## Computed band gap, ionisation energy and electron affinity of films with (110) faces

The table lists the band gap, ionisation energy and electron affinity of 11 films with (110) faces, calculated with PBE in GPAW 26.7.0.

```
crystal         crystal structure                     film  band gap (eV)  ionisation energy (eV)  electron affinity (eV)
In2BiAs(110)                    –  10 Å, As at the surface           0.18                    4.59                    4.41
In5Sb2As3(110)                  –  11 Å, Sb at the surface           0.35                    4.48                    4.12
NaAgSe(110)                     –  10 Å, Ag at the surface           0.54                    5.50                    4.97
SiGe(110)             zinc blende         15.9 Å, H-capped           0.92                    4.47                    3.55
ZnTe(110)             zinc blende                   19.7 Å           1.41                    5.17                    3.75
SiC(110)              zinc blende         10.8 Å, H-capped           1.81                    5.07                    3.26
ZrTiO4(110)                Pmc2_1                    7.2 Å           3.44                    7.45                    4.01
SiO2(110)                     I-4                   18.8 Å           3.82                    8.10                    4.28
KNaCl2(110)                     –   9 Å, Na at the surface           4.04                    6.34                    2.30
BaCl2(110)                      –  10 Å, Ba at the surface           4.79                    6.23                    1.44
LiCl(110)               rock salt                   10.7 Å           5.16                    6.79                    1.63
```

The band gap tends to be smaller where the electron affinity is larger. This does not hold for SiO2(110) and SiGe(110). The electron affinity of SiO2(110), 4.28 eV, exceeds the 3.55 eV of SiGe(110), but the band gap of SiO2(110) is larger: 3.82 eV against 0.92 eV. Average band gap of the 3 crystals that contain chlorine: 4.66 eV. Of the others: 1.56 eV. LiCl(110) has the largest band gap in the table, 5.16 eV, and In2BiAs(110) the smallest, 0.18 eV.